Using VASP at the PBEsol level, the volumes per atom were worked out for 10 crystals of space group P4/mmm, as the table shows. No calculation was needed for the mean atomic mass, which followed from each formula.

```
crystal      volume per atom (Å³)  mean atomic mass (u)
TiVN2                         8.9                  31.7
Al6Co3PtRu2                  12.5                  61.3
LaLuSc2O6                    12.7                  50.0
ScTaPb2O6                    13.3                  73.6
Lu2YScO6                     14.0                  58.0
TiNb4Ru5                     15.2                  92.5
Zn2AgAu                      15.2                 108.9
Cd2Hg2SeO3                   16.4                  94.1
Ta3Ge5                       16.5                 113.2
Hg2TeS                       24.0                 140.2
```

Crystals with a higher mean atomic mass mostly had a larger volume per atom as well. Not every pair followed this tendency. Al6Co3PtRu2 had the higher mean atomic mass (61.3 u against 50.0 u for LaLuSc2O6), yet its volume per atom was smaller: 12.5 Å³ against 12.7 Å³. Among these crystals, Hg2TeS had the largest volume per atom, at 24.0 Å³, and TiVN2 the smallest, at 8.9 Å³.